For 9 crystals of four elements, the mean nearest-neighbour distance and effective electron mass were calculated with r2SCAN using the unnamed plane-wave code, and the results are collected in the following table.

| crystal | mean nearest-neighbour distance (Å) | electron mass (mₑ) |
|---|---|---|
| Cd6Te3Se2S (P3m1) | 2.687 | 0.099 |
| KLaSn2O6 (Fm-3m) | 2.193 | 0.233 |
| SrCaSn2O6 (Fm-3m) | 2.187 | 0.235 |
| Mg2AlInO5 (P6_3/mmc) | 1.941 | 0.349 |
| NaScZn4P4 (P2/m) | 2.454 | 0.356 |
| K2ScBO4 (F-43m) | 1.976 | 0.471 |
| Sr2ZrHfO6 (Fm-3m) | 2.233 | 0.506 |
| Ba4Zr3TiO12 (P4/mmm) | 2.224 | 0.782 |
| ThKCuS3 (Cmcm) | 2.565 | 1.039 |

Knowing the mean nearest-neighbour distance of a crystal in this table does not allow a reliable guess at its effective electron mass. The effective electron mass ranges from 0.099 mₑ for Cd6Te3Se2S to 1.039 mₑ for ThKCuS3.